Calculated formation energy and mean nearest-neighbour distance of crystals that contain iron

Using UPET, the formation energy and mean nearest-neighbour distance were calculated at the PET-OMat-S level for 11 crystals that contain iron, and the values are summarised in the following table. Mean atomic masses were computed from the chemical formulae and do not depend on the calculations.

| crystal | structure | mean atomic mass (u) | formation energy (eV/atom) | mean nearest-neighbour distance (Å) |
|---|---|---|---|---|
| FeSiGe | Ima2 | 52 | -0.1216 | 2.4607 |
| Fe3CoNi4 | Pm | 58 | -0.0094 | 2.4421 |
| Fe3Co2Pt | P4/mmm | 80 | -0.0877 | 2.4938 |
| Fe2CoNiB2 | Cm | 42 | -0.2613 | 2.1237 |
| NdFeAuSi3 | P-6m2 | 80 | -0.2768 | 2.5802 |
| Fe2Co2Ni2PdPt | R3m | 81 | 0.0293 | 2.5162 |
| Al5Fe2Ni3 | C2/m | 42 | -0.5312 | 2.4584 |
| Nb3V3Fe2 | R3m | 68 | -0.0144 | 2.5960 |
| FeSb2 | I4/mcm | 100 | 0.1542 | 2.8068 |
| FeCo | P4/nmm | 57 | 0.0453 | 2.4563 |
| Ta7Fe6 | R-3m | 123 | -0.1739 | 2.5654 |

FeSb2 shows the largest mean nearest-neighbour distance (2.8068 Å) and Fe2CoNiB2 the smallest (2.1237 Å). A higher mean atomic mass is, on the whole, accompanied by a larger mean nearest-neighbour distance. This tendency is not without exceptions. Fe2Co2Ni2PdPt has a higher mean atomic mass than Nb3V3Fe2 (81 u against 68 u), yet its mean nearest-neighbour distance is smaller (2.5162 Å against 2.5960 Å).